### Computed band gaps for a set of crystals of 5 elements

Listed below are 10 crystals of 5 elements together with their band gaps, as calculated with rev-vdW-DF2 in VASP. All structures were first relaxed with PBEsol and then used as they were. The mean atomic mass is not a result of the calculations. It follows directly from the chemical formula.

```
crystal        structure  band gap (eV)  mean atomic mass (u)
Li2H6SeSO10           P1           4.06                 14.55
Na2H6SeSO10           P1           3.99                 16.15
Cs2Pb2IBr2Cl3       Pmm2           1.62                107.33
Sc4Al2GaInN8        P2/m           0.84                 33.15
Na2HgSnSe3S           Cm           0.30                 79.28
Au2HgSnSe3S           Cm           0.00                122.78
HfTiNbGeO8          P222           0.00                 43.32
Cr3Ag2TeSe4S2         P3           0.00                 73.28
CsRbAgSbI6          P4mm           0.00                120.94
MgHf2CdFe4Re4         P1           0.00                121.83
```

Crystals with a larger band gap mostly show a lower mean atomic mass, even if a few do not follow this pattern. One exception is Cs2Pb2IBr2Cl3: its band gap of 1.62 eV is larger than that of HfTiNbGeO8 (0.00 eV), but its mean atomic mass, 107.33 u, is higher than the 43.32 u of HfTiNbGeO8. Averaged over the 3 crystals that contain oxygen, the band gap is 2.68 eV, compared with 0.39 eV for the remaining ones.

A word of caution is in order. Such calculations do not establish that all of these crystals can be made, and some exist only on paper.